**Calculated maximum atomic spin moment and band gap on the k-point mesh of crystals that contain titanium**

We calculated the maximum atomic spin moment and band gap on the k-point mesh for 17 crystals that contain titanium and collected the results in the table below. The method was PBE+U, and the program was VASP. Zero stands for any gap under 0.1 eV.

| crystal | structure | max. spin moment of an atom (μB) | gap on the k-point mesh (eV) |
|---|---|---|---|
| Ti2Fe2O7 | C2/m | 4.29 | 2.61 |
| Cs6TiCrO7 | Pc | 1.96 | 2.28 |
| Ba3Ti2MnO9 | P6_3/mmc | 3.14 | 1.31 |
| NaTiNiF6 | P321 | 1.84 | 0.28 |
| Rb2Gd2Ti3O10 | I4/mmm | 6.84 | 1.82 |
| EuTi4Fe8 | I4/mmm | 6.76 | 0.00 |
| Ti2V4O9 | P-3c1 | 2.52 | 1.02 |
| TiInFeO4 | Imma | 3.74 | 0.00 |
| Cs2TiFe3F12 | C2/m | 3.78 | 1.24 |
| TiMnO3 | R-3 | 4.61 | 2.56 |
| K6TiV2F18 | P-3m1 | 0.98 | 2.02 |
| Ba4Ti2MnO10 | I4/mmm | 3.50 | 0.00 |
| TiVO3 | R3c | 2.45 | 0.82 |
| Na2Ti8CrO19 | C2/m | 2.40 | 0.00 |
| Na6Ti2MnF18 | P-3m1 | 2.99 | 3.47 |
| Ti3Mn2Pb5O15 | Pmm2 | 3.24 | 0.00 |
| Na2Ti4Cr2O13 | C2/m | 2.38 | 0.00 |

Looking down the maximum atomic spin moment column, we found the largest value for Rb2Gd2Ti3O10 (6.84 μB) and the smallest for K6TiV2F18 (0.98 μB). Sorting the crystals by band gap on the k-point mesh did not put the maximum atomic spin moment in any clear order. We split the table into two groups. The 3 crystals that contain vanadium had a mean maximum atomic spin moment of 1.98 μB, and the rest had a mean of 3.68 μB.